### Table: change in volume per atom and distance to the site's neighbours of point defects in crystals that contain germanium

Values of change in volume per atom and distance to the site's neighbours were calculated for 19 point defects in crystals that contain germanium using PET-OMat-S+D3(BJ) in UPET and are tabulated here.

| crystal | crystal structure | defect | change in volume (%) | mean distance to neighbours (Å) |
|---|---|---|---|---|
| Si3GeC4 | P-43m | Sb-doped, cell of 32 atoms | 1.6 | 2.077 |
| Si5GeN8 | Cc | S-doped, cell of 28 atoms | 3.4 | 2.155 |
| Ga3TlGe4Te4 | Cm | Pb-doped, cell of 24 atoms | 2.5 | 2.888 |
| GeSn3Se8 | P-3m1 | Ga-doped, cell of 36 atoms | −2.2 | 2.631 |
| MgGa2GeN4 | I-4 | Sc-doped, cell of 40 atoms | 1.2 | 2.054 |
| SiGe2SnO8 | C2/m | 4.17% Cl | 4.2 | 2.295 |
| GeO2 | P4_2/mnm | N-doped, cell of 24 atoms | 0.8 | 1.931 |
| MgZnSiGeO6 | R3 | Ga-doped, cell of 40 atoms | −0.6 | 2.046 |
| Ge2SiN4 | P1 | In-doped, cell of 28 atoms | 3.0 | 2.059 |
| MgGeN2 | Pna2_1 | In-doped, cell of 32 atoms | 3.0 | 2.117 |
| GeSn4Se5S5 | P3m1 | 25% Bi | 0.7 | 2.832 |
| ZrGeTe | P4/nmm | Br-doped, cell of 24 atoms | −0.2 | 3.224 |
| MgGeO3 | Cm | Si-doped, cell of 30 atoms | −2.2 | 1.861 |
| Al2Ga2GeO8 | C2/m | Pb-doped, cell of 26 atoms | 6.7 | 2.277 |
| SiGe | Pmna | 25% P, −3% biaxial strain in the (001) plane | −1.5 | 2.358 |
| HfGe3O8 | Cmmm | 12.5% N | 1.4 | 1.983 |
| CoGe | P2_13 | Fe-doped, cell of 32 atoms | 0.0 | 2.622 |
| SiGeSn2O8 | Pmmm | Bi-doped, cell of 48 atoms | 1.5 | 2.153 |
| ZrHfGe2O8 | I-4 | In-doped, cell of 24 atoms | 4.0 | 2.047 |

At 3.224 Å, the distance to the site's neighbours of Br-doped ZrGeTe is the largest in the set. The distance to the site's neighbours of Si-doped MgGeO3, 1.861 Å, is the smallest. The distance to the site's neighbours and the change in volume per atom show no clear relation in this table. For Ga-doped MgZnSiGeO6 and In-doped Ge2SiN4, the distance to the site's neighbours hardly differs (2.046 Å against 2.059 Å), whereas the change in volume per atom differs markedly (−0.6 % against 3.0 %).